Table of shear modulus, elastic constant C12, lattice parameter a and longitudinal speed of sound for crystals with the cubic perovskite structure

This table holds 7 crystals with the cubic perovskite structure. Its columns give the shear modulus, elastic constant C12, lattice parameter a and longitudinal speed of sound. All values came from PBEsol calculations in VASP.

```
crystal  shear modulus (GPa)  C12 (GPa)  a (Å)  longitudinal speed of sound (km/s)
CsGeBr3                   15       10.8   5.46                                 3.2
KPdF3                     21       51.9   4.22                                 4.9
KTaSe3                    35       33.8   5.05                                 4.5
SrHfS3                    41       38.5   4.91                                 5.2
KTaS3                     46       39.6   4.81                                 5.6
HfSnO3                    87       92.8   4.09                                 6.0
LaCuO3                    92      119.0   3.82                                 6.5
```

The lattice parameter a and the elastic constant C12 put the crystals in opposite orders without exception.